### Results for films that contain chlorine, minimum direct gap and mean nearest-neighbour distance

For 12 films that contain chlorine I computed the minimum direct gap and mean nearest-neighbour distance with LDA in CP2K, and the results are collected in the table below.

\begin{tabular}{lrrrr}
\hline
crystal & crystal structure & film & minimum direct gap (eV) & mean nearest-neighbour distance (Å) \\
\hline
Ca3Cl2F4(111) & – & 9 Å, Cl at the surface & 5.5 & 2.3923 \\
KClO4(001) & – & 7 Å, O at the surface & 5.4 & 1.6684 \\
KCl(001) & rock salt & 15.6 Å & 5.0 & 3.0377 \\
CaCl2(311) & fluorite & 10.0 Å & 4.9 & 2.6380 \\
KClO3(010) & – & 8 Å, O at the surface & 4.8 & 1.7309 \\
NaAsClF5(001) & – & 8 Å, Cl at the surface & 3.5 & 1.8657 \\
K3S2Cl3O7(010) & – & 8 Å, S at the surface & 3.4 & 1.7939 \\
CdCl2(001) & Pnnm & 7.8 Å & 2.6 & 2.4937 \\
K3Se2Cl3O7(010) & – & 8 Å, Se at the surface & 2.3 & 1.8193 \\
KSClO3(001) & – & 7 Å, S at the surface & 2.2 & 1.7487 \\
CuCl(11-20) & wurtzite & 5.6 Å & 2.0 & 2.2265 \\
CdBiS2Cl(001) & Pnma & 6.3 Å & 1.0 & 2.5929 \\
\hline
\end{tabular}

Comparing the mean nearest-neighbour distance with the minimum direct gap row by row, no consistent pattern shows up. For CaCl2(311) and CdBiS2Cl(001) the mean nearest-neighbour distance is practically the same (2.6380 Å and 2.5929 Å), whereas the minimum direct gap comes out at 4.9 eV and 1.0 eV respectively.